Effective hole mass and minimum direct gap for a set of sheets that contain titanium

The table below lists the effective hole mass and minimum direct gap of 7 sheets that contain titanium, all calculated with PBEsol in the unnamed plane-wave code.

```
crystal    hole mass (mₑ)  minimum direct gap (eV)
HfTiS4                0.2                    0.322
ZrHf2TiS8             0.2                    0.580
Hf2TiSnS8             0.3                    0.626
ZrTiSnS6              0.4                    0.899
TiGeO3                1.2                    2.072
PbTiO3                1.9                    3.172
MgTiO3                2.0                    3.541
```

On the whole, the effective hole mass rises along with the minimum direct gap: where the minimum direct gap is larger, the effective hole mass is usually larger too. Averaged over the 4 crystals that contain sulfur, the effective hole mass comes to 0.3 mₑ, compared with 1.7 mₑ for the rest of the table.